With PBE in Quantum ESPRESSO, the band gap, mean nearest-neighbour distance, surface energy and work function were calculated for 8 films with (100) faces that contain phosphorus. The results are listed in the table.

```
crystal        crystal structure    film  band gap (eV)  mean nearest-neighbour distance (Å)  surface energy (J/m²)  work function (eV)
MnP(100)                    Pnma   5.2 Å           0.00                                2.308                    2.4                4.83
MoP2(100)                   C2/m  11.1 Å           0.00                                2.414                    1.5                4.64
WP(100)                     Pnma   8.6 Å           0.00                                2.450                    2.2                4.94
TiNbP2(100)                 Imm2   8.3 Å           0.00                                2.452                    2.4                4.54
CsFeMoP2(100)              I-4m2   5.9 Å           0.00                                2.553                    1.0                3.25
TaAsP(100)                  C2/m  12.1 Å           0.00                                2.567                    1.5                4.65
SnP(100)                    I4mm  11.6 Å           0.00                                2.609                    0.5                4.75
LaY3P4(100)               I4/mmm   5.8 Å           0.00                                2.781                    0.6                3.72
```

In most cases, a larger mean nearest-neighbour distance goes with a lower surface energy. Exceptions may occur. TiNbP2(100) is an exception. Its mean nearest-neighbour distance is larger than that of MoP2(100) (2.452 Å against 2.414 Å). Yet its surface energy, 2.4 J/m², is higher than that of MoP2(100), 1.5 J/m².